### Point defects in crystals that contain iodine: maximum shift of a host atom and defect formation energy

9 point defects in crystals that contain iodine are listed below with their maximum shift of a host atom and defect formation energy. All values were calculated with PET-OMat-S in UPET 0.3.1.

\begin{tabular}{lrrrr}
\hline
crystal & crystal structure & defect & max. shift of a host atom (Å) & defect formation energy (eV) \\
\hline
CaI2 & Pnnm & Ca interstitial, cell of 25 atoms & 0.1 & 1.23 \\
CuI & zinc blende & I vacancy, cell of 31 atoms & 2.3 & 2.01 \\
Hf2Si2PI & P4mm & Si vacancy, cell of 23 atoms & 0.1 & 2.06 \\
La2Ir2I & P6\_3/mmc & La-on-Ir antisite, cell of 30 atoms & 0.6 & 2.23 \\
CsKIBr & Pmm2 & K vacancy, +1\% biaxial strain in the (100) plane, cell of 31 atoms & 0.7 & 2.50 \\
Ca2IN & R-3m & I vacancy, cell of 27 atoms & 0.1 & 2.71 \\
Mg2AsI & P3m1 & I vacancy, −0.75\% biaxial strain in the (0001) plane, cell of 35 atoms & 0.6 & 3.06 \\
Cs3La3Si2I4 & Cc & I vacancy (site 2 of 4), cell of 23 atoms & 0.4 & 3.49 \\
Cs2IBr & I4/mmm & Br vacancy, −0.8\% biaxial strain in the (001) plane, cell of 31 atoms & 0.2 & 3.60 \\
\hline
\end{tabular}

No trend links the maximum shift of a host atom to the defect formation energy among the listed crystals. The Br vacancy in Cs2IBr has the highest defect formation energy in the table (3.60 eV), and the Ca interstitial in CaI2 has the lowest defect formation energy (1.23 eV). The 3 crystals that contain caesium have a mean defect formation energy of 3.20 eV, the others one of 2.22 eV.

Conventions: neutral defects, energies relative to the pure elements for exchanged atoms.